## A computational survey of Debye temperature, minimum optical phonon frequency and shear modulus in crystals of space group C2/m

Using MACE at the MACE-MPA-0 level, I obtained the Debye temperature, minimum optical phonon frequency and shear modulus for 16 crystals of space group C2/m, as tabulated below. The column of mean atomic masses reflects only the composition given by each formula, not the calculations.

```
crystal     elastic Debye temperature (K)  min. optical phonon at Γ (cm⁻¹)  shear modulus (GPa)  mean atomic mass (u)
Sr2HfTiO6                           491.3                               56                76.58                  49.8
YScIn2N4                            477.7                               96                76.88                  52.4
HfTi2RuO8                           545.6                             -134                83.09                  41.9
Ta4Ru2N3                            362.5                               67                90.25                 107.6
Ca3PbO4                             439.7                               59                57.92                  48.9
Hf2Ti3NbC6                          706.5                              126               189.71                  55.5
Sr2HfTaO6                           350.8                               49                47.98                  63.1
In4PIO4                             240.1                              -98                21.59                  68.1
ZrTa5N6                             368.5                              -81                80.18                  90.0
Zr2Ti2NbN5                          620.7                               99               114.64                  44.1
Pd4SiGe                             270.0                               18                38.03                  87.7
Ta2Nb3C5                            642.9                              106               195.12                  70.1
VMnSi4                              703.6                              210               119.56                  36.4
Hf3CrN4                             424.8                               95                97.87                  80.4
TaNb4As5                            298.6                              -26                46.60                  92.7
NbVNi6                              491.2                              134                98.13                  62.0
```

As a rule, though not without exceptions, the crystals with a higher Debye temperature are also those whose shear modulus is higher. An exception: Sr2HfTiO6 has a higher Debye temperature than Ta4Ru2N3 (491.3 K against 362.5 K), yet its shear modulus of 76.58 GPa is lower than the 90.25 GPa of Ta4Ru2N3.

The table lists the computed phonon frequencies, with imaginary ones written as negative values. A structure with such a frequency is not stable in the form I considered.